# Crystals of four elements: calculated effective hole mass, band gap and volume per atom

The effective hole mass, band gap and volume per atom of 8 crystals of four elements were calculated with r2SCAN+rVV10, using VASP, and are collected in the table.

| crystal | hole mass (mₑ) | band gap (eV) | volume per atom (Å³) |
|---|---|---|---|
| GeBi2Sb2Te7 (P3m1) | 0.140 | 0.56 | 32.702 |
| WMo3Se3S5 (Pm) | 0.823 | 0.92 | 19.143 |
| GeSnTeS (R3m) | 0.126 | 0.46 | 26.148 |
| YScAg2S4 (Cmm2) | 0.602 | 1.24 | 20.289 |
| PtSnSe2S2 (C2/m) | 0.411 | 0.53 | 23.388 |
| HfSn2Se3S3 (Cm) | 0.507 | 0.68 | 24.642 |
| ScGe2BiTe5 (P3m1) | 0.208 | 0.70 | 29.668 |
| GeSb2Te2Se2 (R3m) | 0.378 | 0.60 | 28.508 |

- Among the entries, the largest band gap belongs to YScAg2S4, at 1.24 eV, and the smallest to GeSnTeS, at 0.46 eV.
- In most cases, the band gap is larger where the effective hole mass is larger.
- PtSnSe2S2 and ScGe2BiTe5 depart from this tendency. PtSnSe2S2 has the larger effective hole mass (0.411 mₑ against 0.208 mₑ), yet its band gap (0.53 eV) is smaller than that of ScGe2BiTe5 (0.70 eV).